# Results for mean nearest-neighbour distance, elastic constant C33 and elastic constant C11 of crystals that contain palladium

The mean nearest-neighbour distance, elastic constant C33 and elastic constant C11 of 11 crystals that contain palladium have been calculated with PET-OMat-S, using UPET 0.3.1. The results are collected in the following table. The mean atomic mass is included for reference and follows from the formula rather than from the calculations.

```
crystal,structure,mean nearest-neighbour distance (Å),mean atomic mass (u),C33 (GPa),C11 (GPa)
PdRu4,P-3m1,2.65,102.1,482,472.23
Co3Pd,R-3m,2.50,70.8,342,334.61
Ni2PdPt,R3m,2.53,104.7,321,328.45
MnCoNi3Pd3,P4mm,2.56,76.2,202,215.76
TiAl2Pd3,P-3m1,2.68,70.2,237,215.64
NiPd3PtSi5,P4mm,2.59,71.3,188,178.75
Pd3PtSi4,P4mm,2.46,78.3,308,164.11
TiPdSi4,R-3m,2.48,44.4,233,159.97
GaAg3Pd3Sb,R3m,2.72,104.3,163,138.89
SrZrPd2As2,R3m,2.67,90.3,89,132.17
NiAuPdSn,P3m1,2.54,120.2,187,108.10
```

The highest elastic constant C11 in the table is found for PdRu4 (472.23 GPa), the lowest for NiAuPdSn (108.10 GPa). Where the elastic constant C33 is higher, the elastic constant C11 is mostly higher too. An exception is found in Pd3PtSi4 and MnCoNi3Pd3: the elastic constant C33 of Pd3PtSi4 is higher (308 GPa against 202 GPa), yet its elastic constant C11 is lower (164.11 GPa against 215.76 GPa).